**Calculated distance to the site's neighbours, density of states near the Fermi level, change in volume per atom and substitution energy of point defects in crystals that contain tantalum**

Below are 6 point defects in crystals that contain tantalum with their distance to the site's neighbours, density of states near the Fermi level, change in volume per atom and substitution energy. The values come from PBEsol calculations in VASP.

```
crystal  crystal structure                      defect  mean distance to neighbours (Å)  DOS within 0.4 eV of the Fermi level (states/eV per atom)  change in volume (%)  substitution energy (eV)
TaNbCN                Amm2  Zr-doped, cell of 24 atoms                            2.242                                                      0.392                  0.94                      −1.3
TaAgS3                Cmcm   P-doped, cell of 30 atoms                            2.458                                                      0.150                 −0.36                       1.4
TiTa2C3             I4/mmm  Mn-doped, cell of 30 atoms                            2.159                                                      0.332                 −0.66                       3.2
ZrTaN2               P-6m2   V-doped, cell of 36 atoms                            2.204                                                      0.349                 −1.43                       1.4
TiTaSi4               Amm2  Al-doped, cell of 30 atoms                            2.573                                                      0.370                  0.10                      −0.2
TaN                  P-62m  Zr-doped, cell of 36 atoms                            2.102                                                      0.091                  0.48                      −0.9
```

Where the substitution energy is higher, the change in volume per atom is mostly smaller. Compare Mn-doped TiTa2C3 with V-doped ZrTaN2: the substitution energy is 3.2 eV and 1.4 eV respectively, so Mn-doped TiTa2C3 has the higher substitution energy, yet its change in volume per atom is larger (−0.66 % against −1.43 %). The largest change in volume per atom belongs to Zr-doped TaNbCN (0.94 %) and the smallest to V-doped ZrTaN2 (−1.43 %). Defect energies here are for neutral defects, with atoms exchanged with the pure elements.